The table below lists the density, net spin moment per atom and volume per atom of 9 crystals that contain chromium, calculated with PBE in SIESTA 5.4.2.

```
crystal	structure	density (g/cm³)	net moment per atom (μB)	volume per atom (Å³)
BaNbCrPbO6	F-43m	7.4	0.300	13.06
Cr2CuO4	I4_1/amd	5.3	0.000	10.35
CrF2	P2_1/c	3.7	1.333	13.61
LaCrSb3	Pbcm	7.0	0.539	26.57
CrPdO2	C2/m	7.0	0.000	11.36
KCrS2	R-3m	3.1	0.750	20.65
Cr2CdS4	spinel	4.2	0.857	19.53
KLaCrO4	Cmmm	5.2	0.286	13.46
CrN	I4/mmm	6.2	0.000	8.88
```

Mean net spin moment per atom: 0.146 μB for the 4 crystals that contain oxygen, 0.696 μB for all others. As a rule, the larger the net spin moment per atom, the larger the volume per atom, though not without exceptions. Not every pair follows this. For CrF2 and LaCrSb3 the net spin moment per atom is 1.333 μB and 0.539 μB, and the volume per atom is 13.61 Å³ and 26.57 Å³, so CrF2 has the larger net spin moment per atom but the smaller volume per atom.